Results for crystals that contain gold: formation energy and mean nearest-neighbour distance

My calculations with MACE-MPA-0 in MACE gave the formation energy and mean nearest-neighbour distance of the 11 crystals that contain gold shown in the table.

| crystal | structure | formation energy (eV/atom) | mean nearest-neighbour distance (Å) |
|---|---|---|---|
| Ba2AuAs | Heusler | -0.94 | 3.4992 |
| Na5AuSb2 | R-3m | -0.45 | 3.0107 |
| Rb3AuO | Pm-3m | -0.74 | 3.0015 |
| InAuSn2 | P-6m2 | -0.06 | 2.9519 |
| Ag2AuSn | P-6m2 | 0.04 | 2.9323 |
| Sr4Au3PtAs4 | P6_3/mmc | -0.95 | 2.8127 |
| In2Au6PdBi | P3m1 | -0.09 | 2.8025 |
| Cu2AuSn | P4/mmm | 0.00 | 2.7968 |
| Ni2AuSn | Cmcm | -0.11 | 2.6172 |
| InAuO | P4_222 | -0.32 | 2.1437 |
| ZnGaAuO4 | R3m | -1.11 | 2.0276 |

At the top of the range for mean nearest-neighbour distance is Ba2AuAs with 3.4992 Å, and at the bottom is ZnGaAuO4 with 2.0276 Å. I could not find any clear relation between the mean nearest-neighbour distance and the formation energy in this table.